**Calculated elastic constant C12, density and elastic constant C13 of crystals of space group P3m1**

Listed here are 13 crystals of space group P3m1 with their elastic constant C12, density and elastic constant C13. All values were calculated with PET-OMat-S in UPET 0.3.1.

| crystal | C12 (GPa) | density (g/cm³) | C13 (GPa) |
|---|---|---|---|
| Mg2AsI | 21.0 | 3.81 | 18.4 |
| GaIn5As3P3 | 38.1 | 4.91 | 25.7 |
| MgZn2CdS4 | 44.9 | 3.67 | 39.1 |
| CaAl2SiPb | 47.5 | 4.43 | 33.5 |
| CdCu3S4 | 62.7 | 4.60 | 54.6 |
| Si4PbC5 | 73.6 | 5.28 | 58.0 |
| AlGaIn4N6 | 89.7 | 6.14 | 79.0 |
| Y4AlInN6 | 96.9 | 4.83 | 102.1 |
| VSi5C6 | 108.2 | 3.41 | 75.8 |
| Al6CoIr3 | 111.9 | 8.63 | 106.3 |
| FeCoPt | 115.1 | 13.10 | 131.2 |
| Ni3PtSiGe | 198.6 | 10.59 | 139.6 |
| HfTaNbN3 | 200.3 | 12.23 | 267.2 |

On the whole, the elastic constant C12 follows the elastic constant C13, with a higher elastic constant C13 usually accompanied by a higher elastic constant C12. Compared with CaAl2SiPb, MgZn2CdS4 has the higher elastic constant C13 (39.1 GPa against 33.5 GPa), but its elastic constant C12, 44.9 GPa, is lower than the 47.5 GPa of CaAl2SiPb. For elastic constant C13, the extremes are HfTaNbN3 with 267.2 GPa and Mg2AsI with 18.4 GPa. Taking only the 3 crystals that contain nitrogen, the mean elastic constant C13 comes to 149.4 GPa. The remaining crystals give 68.2 GPa.